**Crystals that contain manganese: density and Poisson's ratio**

The table lists the density and Poisson's ratio of 9 crystals that contain manganese. All values were calculated with SevenNet-0 in SevenNet.

| crystal | structure | density (g/cm³) | Poisson's ratio |
|---|---|---|---|
| MnCu4HgGe2Te8 | Amm2 | 6.01 | 0.39 |
| MnInNi2 | Pm-3m | 8.50 | 0.42 |
| TiMnO3 | R-3 | 4.45 | 0.35 |
| MnNi | CsCl type | 7.61 | 0.41 |
| LuMn2AlAs | I4mm | 7.91 | 0.38 |
| Mn3Zn4Cu | Im-3m | 7.43 | 0.38 |
| Ti3Mn4Mo | Fmmm | 7.18 | 0.36 |
| MnZn | CsCl type | 7.33 | 0.37 |
| Mn2ZnCoF8 | P2/m | 4.11 | 0.36 |

The Poisson's ratio ranges from 0.35 for TiMnO3 to 0.42 for MnInNi2. The Poisson's ratio and the density tend to rise together. There may be exceptions. An exception is MnCu4HgGe2Te8. Its Poisson's ratio of 0.39 is higher than the 0.37 of MnZn. Its density of 6.01 g/cm³ is lower than the 7.33 g/cm³ of MnZn.